For 11 films that contain zinc we list here the band gap and electron affinity, which were obtained from calculations with r2SCAN, carried out in VASP. Before these calculations were made, the structures had been relaxed with a different method, PBEsol.

| crystal | crystal structure | film | band gap (eV) | electron affinity (eV) |
|---|---|---|---|---|
| SrZn2SbAs(11-20) | P3m1 | 4.3 Å | 1.707 | 2.67 |
| ZnO(001) | rock salt | 12.8 Å | 1.386 | 3.87 |
| ZnSnN2(11-20) | P3m1 | 6.8 Å | 0.271 | 5.07 |
| ZnCdHgSe3(11-20) | P3m1 | 10.5 Å | 1.352 | 4.42 |
| BaZnF4(110) | Cmc2_1 | 12.1 Å | 5.285 | 1.09 |
| Zn2Cd2TeS3(11-20) | – | 8 Å, Te at the surface | 2.667 | 3.42 |
| TiZnO3(10-11) | R-3 | 8.4 Å | 3.143 | 3.83 |
| Mg2ZnHg2Te5(010) | Cm | 4.5 Å | 2.294 | 3.34 |
| MgZn2Cd2Te5(010) | Imm2 | 4.5 Å | 2.506 | 3.13 |
| BaZn2As2(101) | I4/mmm | 7.8 Å | 0.981 | 3.69 |
| ZnSnSb2(110) | – | 9 Å, Sb at the surface | 0.180 | 4.50 |

The largest band gap in the table belongs to BaZnF4(110) and the smallest to ZnSnSb2(110), the two values being 5.285 eV and 0.180 eV. The band gap and the electron affinity tend to run in opposite directions: where the band gap is larger, the electron affinity is mostly smaller.

The tendency does not hold everywhere. Compared with SrZn2SbAs(11-20), TiZnO3(10-11) has the larger band gap (3.143 eV against 1.707 eV) but an electron affinity that is larger, 3.83 eV against 2.67 eV. ZnO(001) and BaZn2As2(101) form another such case. The band gap of ZnO(001) (1.386 eV) is larger than that of BaZn2As2(101) (0.981 eV), and still the electron affinity of ZnO(001) is larger, at 3.87 eV compared with 3.69 eV.